**Computed band gap, mean nearest-neighbour distance, ionisation energy and surface energy of selected films that contain scandium**

We report calculated band gap, mean nearest-neighbour distance, ionisation energy and surface energy for 14 films that contain scandium. Calculations used r2SCAN in the unnamed code.

```
crystal          crystal structure    film  band gap (eV)  mean nearest-neighbour distance (Å)  ionisation energy (eV)  surface energy (J/m²)
Sc4AlN5(010)                  Immm   6.6 Å            0.9                               2.1547                    3.81                    1.3
YSc2InN4(100)                I-4m2   4.6 Å            1.3                               2.1777                    3.65                    1.0
ScTaO4(100)                   Cmmm  10.0 Å            0.6                               1.9327                    6.56                    2.4
Sc6TeO12(10-11)                R-3  11.8 Å            3.5                               1.9578                    6.44                    1.6
ScZnGaO4(11-20)                R3m   6.5 Å            3.3                               1.9145                    6.37                    1.2
MgSc2GeO6(010)              P2_1/c  10.6 Å            3.6                               1.9173                    6.65                    1.6
Li2ScInO4(100)               I-4m2   4.2 Å            3.0                               2.0968                    5.47                    0.9
ScInN2(11-20)                 P3m1   5.3 Å            1.2                               2.0531                    4.53                    1.7
Sc3GaIn2N6(010)               C2/m   9.6 Å            1.0                               2.1144                    4.22                    2.1
YSc2N3(001)                   Immm   9.8 Å            0.5                               2.1578                    3.75                    3.0
Sc4AlGaN6(010)                C2/m  13.8 Å            1.0                               2.1020                    3.42                    2.8
YSc4N5(100)                   C2/m   9.4 Å            0.9                               2.0967                    3.85                    3.1
Y2ScInN4(100)                I-4m2   4.8 Å            1.4                               2.2216                    3.50                    1.0
Sc3AlN4(010)                  C2/m   7.8 Å            0.9                               2.0355                    3.56                    2.9
```

Crystals with a larger mean nearest-neighbour distance tend to have a lower ionisation energy. Sc3GaIn2N6(010) deviates from this trend: its mean nearest-neighbour distance (2.1144 Å) exceeds that of Sc3AlN4(010) (2.0355 Å), yet its ionisation energy (4.22 eV) is higher than that of Sc3AlN4(010) (3.56 eV). The ionisation energy of MgSc2GeO6(010), 6.65 eV, is the maximum of the set. The minimum, 3.42 eV, belongs to Sc4AlGaN6(010). Mean nearest-neighbour distance is almost the same for Li2ScInO4(100) and YSc4N5(100) (2.0968 Å, 2.0967 Å), whereas their ionisation energy values are 5.47 eV and 3.85 eV.